**Table of computed band gap and ionisation energy for films with (11-20) faces**

This table gives calculated values of the band gap and ionisation energy for 9 films with (11-20) faces. The calculations used PBE and were carried out in GPAW. Prior to these calculations, the structures were relaxed with PBEsol.

```
crystal,crystal structure,film,band gap (eV),ionisation energy (eV)
Li2BrCl(11-20),P3m1,4.0 Å,5.536,7.5
Al2O3(11-20),R-3c,4.8 Å,2.940,6.7
Zn2CdHgS4(11-20),P3m1,5.9 Å,2.075,6.0
ZnHgSe2(11-20),P3m1,4.1 Å,2.188,5.7
Ga2AsP(11-20),P3m1,3.9 Å,1.905,5.6
InAlN2(11-20),R3m,9.9 Å,0.956,5.2
AgAuI2(11-20),R3m,4.6 Å,1.588,4.9
Sn2PbTe2Se(11-20),P3m1,4.4 Å,1.067,4.5
SrZn2SbAs(11-20),P3m1,4.3 Å,1.471,4.2
```

Of all the entries, Li2BrCl(11-20) shows the largest band gap (5.536 eV), while InAlN2(11-20) shows the smallest band gap (0.956 eV). In general, the band gap tends to be larger where the ionisation energy is higher. A counterexample is provided by InAlN2(11-20) and SrZn2SbAs(11-20). With an ionisation energy of 5.2 eV, InAlN2(11-20) exceeds the 4.2 eV of SrZn2SbAs(11-20) in this respect, yet its band gap is smaller: 0.956 eV, as opposed to 1.471 eV for SrZn2SbAs(11-20).